# Calculated minimum direct gap and mean nearest-neighbour distance of crystals that contain gold

Below we give the minimum direct gap and mean nearest-neighbour distance for 8 crystals that contain gold, as calculated with optB88-vdW in CP2K 2026.2.

| crystal | minimum direct gap (eV) | mean nearest-neighbour distance (Å) |
|---|---|---|
| Au2GeS3 (Cc) | 0.31 | 2.311 |
| AuBiF4 (Cmmm) | 0.36 | 2.323 |
| AuBiCl4 (C2/m) | 0.95 | 2.736 |
| RbAuCl4 (P2_1/c) | 1.03 | 2.491 |
| KAuCl4 (P2_1/c) | 1.06 | 2.473 |
| Cs2AuSbCl6 (Fm-3m) | 1.44 | 2.905 |
| AlAuO2 (P6_3/mmc) | 1.91 | 1.987 |
| KAuF4 (I4/mcm) | 2.28 | 2.085 |

The minimum direct gap ranges from 0.31 eV for Au2GeS3 to 2.28 eV for KAuF4. We find no clear trend linking the mean nearest-neighbour distance to the minimum direct gap across these crystals.